Here we compare 7 point defects in crystals that contain oxygen. We calculate their maximum atomic spin moment, gap between filled and empty levels and substitution energy with PBEsol, using VASP 6.6.1.

\begin{tabular}{lrrrrr}
\hline
crystal & crystal structure & defect & max. spin moment of an atom (μB) & gap between filled and empty levels (eV) & substitution energy (eV) \\
\hline
NiO & R-3m & Au-doped, cell of 28 atoms & 1.3 & 0.0 & 3.15 \\
TiO2 & C2 & F-doped, cell of 24 atoms & 0.3 & 0.0 & 0.82 \\
ScZnInO4 & R3m & Au-doped, cell of 28 atoms & 0.4 & 0.1 & 4.28 \\
Si3SnO8 & Cmmm & As-doped, cell of 48 atoms & 0.4 & 0.6 & 8.76 \\
SrTiO3 & I4/mcm & Ir-doped, cell of 40 atoms & 2.2 & 0.4 & 11.08 \\
ZnCdSiO4 & I2\_12\_12\_1 & In-doped, cell of 28 atoms & 0.2 & 0.0 & 6.86 \\
Ga2O3 & R-3c & Gd-doped, cell of 40 atoms & 6.8 & 2.4 & -2.71 \\
\hline
\end{tabular}

The gap between filled and empty levels and the maximum atomic spin moment mostly go up together in this table. The tendency fails for Au-doped ScZnInO4 against Au-doped NiO: the gap between filled and empty levels of Au-doped ScZnInO4 is larger (0.1 eV versus 0.0 eV), and still its maximum atomic spin moment is smaller (0.4 μB versus 1.3 μB).

We treat the defects as neutral and take the pure elements as the source and sink of exchanged atoms.